**Calculated mean nearest-neighbour distance and formation energy of crystals that contain zirconium**

Using MACE-MPA-0+D3(BJ) in MACE 0.3.16, we calculate the mean nearest-neighbour distance and formation energy for each of 14 crystals that contain zirconium. The table shows the values.

```
crystal,mean nearest-neighbour distance (Å),formation energy (eV/atom)
ZrHfO4 (P2_1),2.09,-3.69
ZrHfO4 (Pc),2.09,-3.68
SrZrO3 (I4/mcm),2.21,-3.48
BaZrO3 (I4/mcm),2.27,-3.47
Zr3GeO8 (I-42m),1.96,-3.18
ZrSiO4 (P2),1.72,-3.08
ZrSi2O6 (C222),1.66,-3.00
Sr2ZrSnO6 (P4mm),2.22,-2.95
BaSrZrPbO6 (F-43m),2.28,-2.68
ZrGeO4 (Cmmm),1.95,-2.63
Zr2TiPb3O9 (Pm),2.06,-2.59
ZrTiPb2O6 (Amm2),2.05,-2.56
ZrSiGe2O8 (Cmmm),1.87,-2.45
ZrHfBr2Cl6 (P1),2.42,-1.96
```

No clear tendency connects mean nearest-neighbour distance and formation energy in the table. The formation energy ranges from −3.69 eV/atom for ZrHfO4 (P2_1) to −1.96 eV/atom for ZrHfBr2Cl6.